Change in volume per atom, substitution energy and maximum gap near the Fermi level, calculated with PBEsol in the unnamed plane-wave code, for 13 point defects in crystals that contain oxygen. Values are below.

```json
[
  {"crystal": "Mg2SiO4", "crystal structure": "P-3m1", "defect": "B-doped, cell of 42 atoms", "change in volume (%)": -1.503, "substitution energy (eV)": 3.854, "max. gap near the Fermi level (eV)": 4.5},
  {"crystal": "In2O3", "crystal structure": "R-3c", "defect": "Ge-doped, cell of 40 atoms", "change in volume (%)": -0.864, "substitution energy (eV)": 0.507, "max. gap near the Fermi level (eV)": 0.9},
  {"crystal": "SrZrO3", "crystal structure": "Pnma", "defect": "Ta-doped, cell of 40 atoms", "change in volume (%)": -0.679, "substitution energy (eV)": 2.298, "max. gap near the Fermi level (eV)": 3.6},
  {"crystal": "ZnAlGaO4", "crystal structure": "Imma", "defect": "Li-doped, cell of 28 atoms", "change in volume (%)": -0.511, "substitution energy (eV)": 1.143, "max. gap near the Fermi level (eV)": 3.5},
  {"crystal": "Ba3Nb2O8", "crystal structure": "R-3m", "defect": "Ta-doped, cell of 26 atoms", "change in volume (%)": 0.094, "substitution energy (eV)": -0.390, "max. gap near the Fermi level (eV)": 4.5},
  {"crystal": "SrCaTi2O6", "crystal structure": "I-42m", "defect": "Na-doped, cell of 40 atoms", "change in volume (%)": 0.364, "substitution energy (eV)": 4.549, "max. gap near the Fermi level (eV)": 2.2},
  {"crystal": "ScZnAlO4", "crystal structure": "R3m", "defect": "Si-doped, cell of 28 atoms", "change in volume (%)": 0.406, "substitution energy (eV)": 2.941, "max. gap near the Fermi level (eV)": 3.0},
  {"crystal": "MgO", "crystal structure": "rock salt", "defect": "Cr-doped, cell of 54 atoms", "change in volume (%)": 0.476, "substitution energy (eV)": 3.725, "max. gap near the Fermi level (eV)": 2.4},
  {"crystal": "KNbO3", "crystal structure": "P4mm", "defect": "Rb-doped, cell of 40 atoms", "change in volume (%)": 0.533, "substitution energy (eV)": 0.357, "max. gap near the Fermi level (eV)": 1.6},
  {"crystal": "WMoO6", "crystal structure": "P4mm", "defect": "Nb-doped, cell of 32 atoms", "change in volume (%)": 1.236, "substitution energy (eV)": 0.172, "max. gap near the Fermi level (eV)": 0.5},
  {"crystal": "MgTa2O6", "crystal structure": "P4_2/mnm", "defect": "Zr-doped, cell of 36 atoms", "change in volume (%)": 1.303, "substitution energy (eV)": 1.054, "max. gap near the Fermi level (eV)": 3.1},
  {"crystal": "In2Si2O7", "crystal structure": "Fd-3m", "defect": "Sb-doped, cell of 44 atoms", "change in volume (%)": 4.194, "substitution energy (eV)": 5.569, "max. gap near the Fermi level (eV)": 1.6},
  {"crystal": "GeO2", "crystal structure": "P4_12_12", "defect": "In-doped, cell of 24 atoms", "change in volume (%)": 4.344, "substitution energy (eV)": 3.528, "max. gap near the Fermi level (eV)": 3.0}
]
```

Substitution energy shows no clear dependence on change in volume per atom in these rows. The substitution energy of Sb-doped In2Si2O7 is the highest here, 5.569 eV. That of Ta-doped Ba3Nb2O8 is the lowest, -0.390 eV.